This table gathers the electron affinity and mean nearest-neighbour distance of 8 sheets that contain germanium, all computed at the PBE level with VASP.

```
crystal       electron affinity (eV)  mean nearest-neighbour distance (Å)
GeSeS                            5.7                                 2.49
SiGeSn2Se2S6                     5.7                                 2.44
GeSnSe2S2                        5.6                                 2.54
GeO2                             5.3                                 1.79
CrGeTe3                          4.6                                 2.62
SiGe5P6                          4.2                                 2.34
GeP                              4.0                                 2.36
Ge2TeS                           3.4                                 2.51
```

The mean nearest-neighbour distance does not appear to follow the electron affinity in any recognisable way here. Among these crystals, CrGeTe3 has the largest mean nearest-neighbour distance, at 2.62 Å, and GeO2 the smallest, at 1.79 Å.